## Calculated distance to the site's neighbours and maximum gap near the Fermi level across point defects in crystals that contain zinc

For 12 point defects in crystals that contain zinc, the table gives the distance to the site's neighbours and maximum gap near the Fermi level that the unnamed code yields at the r2SCAN level.

| crystal | crystal structure | defect | mean distance to neighbours (Å) | max. gap near the Fermi level (eV) |
|---|---|---|---|---|
| ZnCuAgSnSe4 | I-4 | Hf-doped, cell of 32 atoms | 2.53 | 0.402 |
| Cu2ZnSnS4 | I-42m | Se-doped, cell of 32 atoms | 2.68 | 0.417 |
| Zn3Hg2S5 | R3m | P-doped, cell of 30 atoms | 2.32 | 0.765 |
| Zn5HgSeS5 | P3m1 | Cl-doped, cell of 48 atoms | 2.58 | 1.049 |
| ZnSnP2 | I-42d | Pb-doped, cell of 40 atoms | 2.60 | 1.056 |
| Zn2CdSe3 | P3m1 | Ga-doped, cell of 36 atoms | 2.55 | 1.066 |
| Mg2Zn2HgSe5 | I-4m2 | I-doped, cell of 50 atoms | 2.93 | 1.277 |
| CdZnS2 | R3m | Ga-doped, cell of 32 atoms | 2.43 | 1.408 |
| ZnGeP2 | I-42d | Cd-doped, cell of 40 atoms | 2.51 | 1.452 |
| Zn2GaNO2 | Cmc2_1 | Ge-doped, cell of 36 atoms | 1.83 | 1.483 |
| Zn2Cd3S5 | Cm | In-doped, cell of 30 atoms | 2.57 | 1.635 |
| ZnSe | zinc blende | Hg-doped, cell of 54 atoms | 2.63 | 1.710 |

We find no clear link between the maximum gap near the Fermi level and the distance to the site's neighbours in this set. Of all entries, I-doped Mg2Zn2HgSe5 has the largest distance to the site's neighbours, at 2.93 Å, and Ge-doped Zn2GaNO2 has the smallest, at 1.83 Å.